# Calculated bulk modulus, transverse speed of sound and mean nearest-neighbour distance of crystals of four elements

The bulk modulus, transverse speed of sound and mean nearest-neighbour distance of 18 crystals of four elements have been calculated with PBE, using the unnamed plane-wave code. The results are collected in the following table.

| crystal | structure | bulk modulus (GPa) | transverse speed of sound (km/s) | mean nearest-neighbour distance (Å) |
|---|---|---|---|---|
| Sc4AlGaN6 | C2/m | 206 | 5.2 | 2.1760 |
| ScAl2GaO6 | R3 | 202 | 4.7 | 1.9270 |
| K2TaSbO6 | P4/mmm | 164 | 4.4 | 2.1740 |
| Ba3Zr2SnO9 | Cmmm | 145 | 3.8 | 2.2698 |
| BaSrHf2O6 | P4/mmm | 157 | 3.5 | 2.2532 |
| La2ZrHfO7 | Imma | 159 | 3.5 | 2.1722 |
| Hf2SiGeO8 | I-4 | 220 | 3.4 | 1.7990 |
| ScAlIn2N4 | P-42m | 142 | 3.3 | 2.0181 |
| SrSn2PbO6 | Pmm2 | 124 | 3.1 | 2.1726 |
| Hf2AlCuO6 | R3 | 169 | 2.8 | 1.9891 |
| AlGa2SbAs2 | Pm | 55 | 2.7 | 2.5141 |
| Ga4Sb2AsP | Pm | 54 | 2.6 | 2.4961 |
| Ti2ZnGeO6 | R3 | 133 | 2.6 | 1.9344 |
| GaIn2As2P | P3m1 | 55 | 2.4 | 2.5451 |
| Y4NiPt3Sb4 | P-43m | 96 | 2.4 | 2.8097 |
| Ga2InSbAs2 | P3m1 | 50 | 2.3 | 2.5705 |
| AlInBiP | R3m | 46 | 2.1 | 2.5322 |
| Li2Ag2SO | Immm | 46 | 1.5 | 2.1039 |

Where the transverse speed of sound is higher, the bulk modulus is mostly higher too. This tendency is not followed by K2TaSbO6 and Hf2SiGeO8. Although K2TaSbO6 has the higher transverse speed of sound (4.4 km/s, compared with 3.4 km/s for Hf2SiGeO8), its bulk modulus of 164 GPa is lower than the 220 GPa of Hf2SiGeO8.